# Electron affinity and mean nearest-neighbour distance of films with (11-20) faces that contain phosphorus

The table below lists the electron affinity and mean nearest-neighbour distance of 9 films with (11-20) faces that contain phosphorus, which we calculate with PBE in VASP 6.6.1.

<table>
<tr><th>crystal</th><th>crystal structure</th><th>film</th><th>electron affinity (eV)</th><th>mean nearest-neighbour distance (Å)</th></tr>
<tr><td>AlGa2As2P(11-20)</td><td>P3m1</td><td>4.0 Å</td><td>3.655</td><td>2.372</td></tr>
<tr><td>Al4SbAsP2(11-20)</td><td>R3m</td><td>4.1 Å</td><td>3.708</td><td>2.383</td></tr>
<tr><td>AlInAsP(11-20)</td><td>P3m1</td><td>8.2 Å</td><td>3.790</td><td>2.431</td></tr>
<tr><td>GaP(11-20)</td><td>wurtzite</td><td>9.7 Å</td><td>3.875</td><td>2.354</td></tr>
<tr><td>Mg2PBr(11-20)</td><td>R3m</td><td>12.7 Å</td><td>4.107</td><td>2.482</td></tr>
<tr><td>Al3Ga2AsP4(11-20)</td><td>R3m</td><td>7.9 Å</td><td>4.217</td><td>2.362</td></tr>
<tr><td>Al2SbP(11-20)</td><td>R3m</td><td>12.4 Å</td><td>4.237</td><td>2.448</td></tr>
<tr><td>BP(11-20)</td><td>wurtzite</td><td>8.0 Å</td><td>4.551</td><td>1.913</td></tr>
<tr><td>AlIn2P3(11-20)</td><td>P3m1</td><td>6.2 Å</td><td>4.655</td><td>2.453</td></tr>
</table>

We find no clear link between mean nearest-neighbour distance and electron affinity in these data. A mean electron affinity of 3.842 eV holds for the 4 crystals that contain arsenic, against 4.285 eV for the remaining ones.